We calculated the surface energy and mean nearest-neighbour distance of 8 films with (11-20) faces with SevenNet-0, using SevenNet 0.13.0, and collected the results in the table below.

| crystal | crystal structure | film | surface energy (J/m²) | mean nearest-neighbour distance (Å) |
|---|---|---|---|---|
| SrAuBi(11-20) | P6_3/mmc | 4.9 Å | 0.37 | 2.889 |
| Cd2TeSe(11-20) | P3m1 | 4.5 Å | 0.14 | 2.650 |
| CeNiAs(11-20) | P6_3/mmc | 6.1 Å | 1.18 | 2.524 |
| MgZn4S5(11-20) | R3m | 5.8 Å | 0.50 | 2.307 |
| CoNiSi4(11-20) | R-3m | 7.6 Å | 1.00 | 2.293 |
| ZrNbCN(11-20) | R3m | 4.8 Å | 2.30 | 2.169 |
| Nb2CO(11-20) | P-6m2 | 6.0 Å | 1.68 | 2.128 |
| MgGeN2(11-20) | P3m1 | 8.0 Å | 1.05 | 1.870 |

The surface energy mostly goes down as the mean nearest-neighbour distance goes up. CeNiAs(11-20) and CoNiSi4(11-20) are an exception. CeNiAs(11-20) has a larger mean nearest-neighbour distance than CoNiSi4(11-20) (2.524 Å and 2.293 Å), but a higher surface energy (1.18 J/m² and 1.00 J/m²).